### Density and volume per atom in a set of crystals of space group C2/m that contain oxygen

Here are 14 crystals of space group C2/m that contain oxygen. The columns show density and volume per atom. These are calculated values. The method is PBE, and the program is the unnamed code. One column is not computed: the mean atomic mass. It is taken from the formula.

```
crystal	density (g/cm³)	mean atomic mass (u)	volume per atom (Å³)
Ge4Bi2O	7.75	103.50	22.2
Sn3O4	5.14	60.02	19.4
Hf2NbO2	9.85	96.38	16.3
Cd2Hg3O5	10.47	90.66	14.4
Nb2O5	4.39	37.97	14.3
ZnO5	2.81	24.23	14.3
Zr2TiO6	4.64	36.26	13.0
O	2.07	16.00	12.8
Hf2B2O	10.41	78.92	12.6
Al2O5	2.55	19.14	12.5
TaAl2O5	5.84	39.36	11.2
Mg2CdO3	5.25	34.84	11.0
Ga2O3	5.68	37.49	11.0
SiGe3O8	5.57	31.16	9.3
```

There is a trend here. Where the density is higher, the mean atomic mass is mostly higher as well. An exception is SiGe3O8 compared with Nb2O5. Its density is higher: 5.57 g/cm³ versus 4.39 g/cm³. Its mean atomic mass is lower: 31.16 u versus 37.97 u. Nb2O5 is the less dense crystal, although its atoms are heavier. The volume per atom settles it. It is 14.3 Å³ for Nb2O5 and 9.3 Å³ for SiGe3O8. Density equals mean atomic mass over volume per atom. The larger volume outweighs the larger mass. Ga2O3 and Sn3O4 likewise go against the tendency. The density of Ga2O3 is 5.68 g/cm³, and that of Sn3O4 is 5.14 g/cm³. The higher density belongs to Ga2O3. Even so, Ga2O3 has the lower mean atomic mass. Its value is 37.49 u, compared with 60.02 u for Sn3O4. Density depends on two things: mean atomic mass and volume per atom. Sn3O4 wins on mass, since its atoms are heavier. It loses on volume, at 19.4 Å³ against 11.0 Å³ for Ga2O3. The volume wins, so Sn3O4 is less dense. Cd2Hg3O5 has the highest density in the table, at 10.47 g/cm³. O has the lowest, at 2.07 g/cm³.